## Volume per atom, formation energy and density of states near the Fermi level of crystals that contain tin

The following table gives calculated volume per atom, formation energy and density of states near the Fermi level for 12 crystals that contain tin. The calculations used PBEsol and were carried out with Quantum ESPRESSO. The column of mean atomic mass is computed from composition, not from the calculations.

```
crystal              volume per atom (Å³)  formation energy (eV/atom)  DOS within 0.2 eV of the Fermi level (states/eV per atom)  mean atomic mass (u)
NiAu2PdSn4 (P-3m1)                   20.0                      -0.332                                                       0.41                129.24
AgAu2Sn (Amm2)                       18.3                      -0.078                                                       0.29                155.13
Ti3Sn (Cmcm)                         17.4                      -0.356                                                       0.93                 65.58
Al3Ni4Sn (Im-3m)                     12.6                      -0.472                                                       0.35                 54.30
SnAs (rock salt)                     23.3                      -0.106                                                       0.31                 96.82
Sn2C (antifluorite)                  20.4                       1.333                                                       0.28                 83.14
CoCu2Sn (Heusler)                    13.3                       0.188                                                       0.81                 76.18
Si2Sn3C3 (P3m1)                      16.5                       0.739                                                       0.22                 56.04
La2PtSnO6 (R-3)                      13.6                      -2.133                                                       0.43                 68.76
Ni3Cu3Sn2 (R3m)                      13.1                      -0.068                                                       0.45                 75.52
TiCo2Sn (Heusler)                    13.5                      -0.388                                                       0.44                 71.11
CuSn (NiAs type)                     18.3                      -0.066                                                       0.33                 91.13
```

Crystals with a larger volume per atom tend to have a higher mean atomic mass as well, although the relation is not strict. One case that departs from this is Ti3Sn, whose volume per atom of 17.4 Å³ exceeds the 13.3 Å³ of CoCu2Sn, while its mean atomic mass of 65.58 u is lower than the 76.18 u of CoCu2Sn.